### Calculated mean nearest-neighbour distance, density and formation energy, crystals of space group I4/mmm

Calculated values of mean nearest-neighbour distance, density and formation energy for 12 crystals of space group I4/mmm are given below. All runs used MACE-MPA-0+D3(BJ) in MACE 0.3.16.

| crystal | mean nearest-neighbour distance (Å) | density (g/cm³) | formation energy (eV/atom) |
|---|---|---|---|
| Ba4HfSnPb2O12 | 2.2693 | 7.9 | −2.4835 |
| Zr2HfO6 | 2.2050 | 7.6 | −3.6008 |
| La2Ag2Ge3O10 | 2.0022 | 7.0 | −2.0982 |
| Ba4ZrTiSn2O12 | 2.2154 | 6.6 | −2.9223 |
| Ba3In2O6 | 2.2714 | 6.3 | −2.3692 |
| La2Ti3Ag2O10 | 2.0135 | 6.2 | −2.8644 |
| Sr4Bi2O | 2.8567 | 6.0 | −1.5886 |
| Sr2SnO4 | 2.1515 | 5.7 | −2.6559 |
| GaO | 2.0094 | 5.3 | −1.6954 |
| Sc2Al2InN5 | 2.0149 | 5.2 | −1.2781 |
| Ca4As2O | 2.5544 | 3.5 | −1.8361 |
| Ca3H2I4 | 2.6447 | 3.1 | −1.2907 |

A higher formation energy tended to go with a lower density in this table. One case ran the other way: Ba4HfSnPb2O12, with the higher formation energy (−2.4835 eV/atom against −2.9223 eV/atom for Ba4ZrTiSn2O12), had a density of 7.9 g/cm³, higher than the 6.6 g/cm³ of Ba4ZrTiSn2O12.